The formation energies of crystals that contain cadmium

We calculated the formation energies for 19 crystals that contain cadmium with PBEsol in GPAW. The results are given in the table. Unlike the other columns, the mean atomic mass was not calculated but taken from the chemical formula.

\begin{tabular}{lrrr}
\hline
crystal & structure & mean atomic mass (u) & formation energy (eV/atom) \\
\hline
MgZnCdO3 & P1 & 41.68 & -1.70 \\
MgZn4Cd3O8 & P3m1 & 46.94 & -1.41 \\
Zn3CdO4 & Cm & 46.57 & -1.33 \\
Mg5Cd3S8 & P-4 & 44.70 & -1.13 \\
BaZnCd2O4 & P4/mmm & 61.44 & -1.10 \\
Mg2ZnCdS4 & Pm & 44.33 & -1.07 \\
Zn4CdS5 & P3m1 & 53.42 & -0.77 \\
ZnCd3SeS3 & P1 & 72.22 & -0.64 \\
InCd2AsO2 & I4/mmm & 74.43 & -0.57 \\
Cd3Se2S & Immm & 87.87 & -0.49 \\
ZnCd3Te2S2 & Cmm2 & 90.24 & -0.49 \\
MgZnCd2Te4 & Pmm2 & 103.11 & -0.49 \\
CdTe & wurtzite & 120.00 & -0.38 \\
CaCd & CsCl type & 76.24 & -0.35 \\
GaCd3Pt2 & Pn-3m & 132.85 & -0.25 \\
CdAg3 & P6\_3/mmc & 109.00 & -0.07 \\
Cs2CdPbH6 & Fm-3m & 59.15 & -0.01 \\
Zn8Cd3Ag5 & Pm-3m & 87.48 & 0.00 \\
AlCd3Ir3As & Pmm2 & 126.97 & 0.03 \\
\hline
\end{tabular}

In this set, the formation energy ranged from −1.70 eV/atom for MgZnCdO3 to 0.03 eV/atom for AlCd3Ir3As. When the crystals were compared by formation energy and by mean atomic mass, a higher formation energy was mostly matched by a higher mean atomic mass. This did not hold for Cs2CdPbH6 and Cd3Se2S. Although the formation energy was higher for Cs2CdPbH6 (−0.01 eV/atom) than for Cd3Se2S (−0.49 eV/atom), the mean atomic mass of Cs2CdPbH6 (59.15 u) was lower than that of Cd3Se2S (87.87 u).